**Table of mean nearest-neighbour distance, density and band gap: crystals of two elements**

The following table gives mean nearest-neighbour distance, density and band gap for 10 crystals of two elements. These are calculated values, obtained with the unnamed code at the r2SCAN+D4 level.

```
crystal,structure,mean nearest-neighbour distance (Å),density (g/cm³),band gap (eV)
In2O3,P-4m2,2.187,6.60,0.0
AuBr,P4_2/ncm,2.475,8.24,1.9
ThAs,CsCl type,3.151,10.59,0.0
CuS,P4_2/mmc,2.277,4.51,0.0
LaH2,fluorite,2.440,5.23,0.0
MgTe,R3m,2.789,3.77,3.2
Cu2S,P4_32_12,2.266,6.14,0.9
AuSb2,fluorite,2.948,9.27,0.0
MgF2,rutile,1.975,3.20,8.1
MgO,rock salt,2.097,3.63,5.8
```

On the whole, crystals with a higher density also have a larger mean nearest-neighbour distance. In2O3 and MgTe are an exception: the density of In2O3 is higher (6.60 g/cm³ against 3.77 g/cm³), but its mean nearest-neighbour distance of 2.187 Å is smaller than that of MgTe (2.789 Å). ThAs shows the largest mean nearest-neighbour distance in the table, at 3.151 Å, whilst MgF2 shows the smallest, at 1.975 Å.